Computed bulk modulus, Young's modulus, maximum zone-centre phonon frequency without LO shift and minimum optical phonon frequency of some crystals that contain tantalum

For 14 crystals that contain tantalum, the following table gives the bulk modulus, Young's modulus, maximum zone-centre phonon frequency without LO shift and minimum optical phonon frequency. All values were calculated with MACE-MPA-0, using MACE.

```
crystal      structure  bulk modulus (GPa)  Young's modulus (GPa)  max. phonon at Γ, no LO shift (cm⁻¹)  min. optical phonon at Γ (cm⁻¹)
Ta2AgAu           Pmmm               183.0                 152.63                                163.02                            70.79
TaIr6SiGe          P-6               298.2                 121.76                                259.94                            26.84
Ta2Au2P3Cl3       Amm2                57.8                  58.68                                337.50                            25.51
TaNbAl6           C2/m               160.7                 281.32                                370.87                           149.23
Ta2VAl9           Fmmm               151.3                 247.97                                378.73                            87.03
TaVN2             Pmm2               314.4                 340.32                                498.90                           136.55
TaNb3N4           Pmm2               343.0                 396.77                                516.44                            90.21
Ta4GeSnC4         P3m1               127.3                  69.36                                553.29                            35.99
Ta2NbCN2            Pm               271.2                 226.29                                566.04                            81.55
TiTa6SiC4        P-6m2               263.7                 271.64                                591.27                            41.06
Ba2TaRuO6        Fm-3m               162.5                 181.62                                721.30                           115.96
Ta2InCuO6          R32               111.6                 121.85                                810.80                            19.39
YTaO4             C2/m               143.4                 110.13                                811.82                            33.21
TaSbO5            P2/m               176.0                 244.78                                856.89                          -141.56
```

The bulk modulus ranges from 57.8 GPa for Ta2Au2P3Cl3 to 343.0 GPa for TaNb3N4. On the whole, the Young's modulus is higher where the bulk modulus is higher, though the tendency is not without exceptions. Compare TaIr6SiGe with TaNbAl6. The bulk modulus of TaIr6SiGe is 298.2 GPa, that of TaNbAl6 160.7 GPa, and yet the Young's modulus of TaIr6SiGe (121.76 GPa) is lower than that of TaNbAl6 (281.32 GPa). Dividing the table into the 3 crystals that contain nitrogen and those that do not gives mean bulk modulus values of 309.5 GPa and 166.9 GPa respectively. In the table, a negative frequency stands for an imaginary one. An imaginary frequency shows that the structure is not stable in this form. It should be borne in mind that such calculations say nothing about whether each of these crystals can be prepared. Some are known only on paper.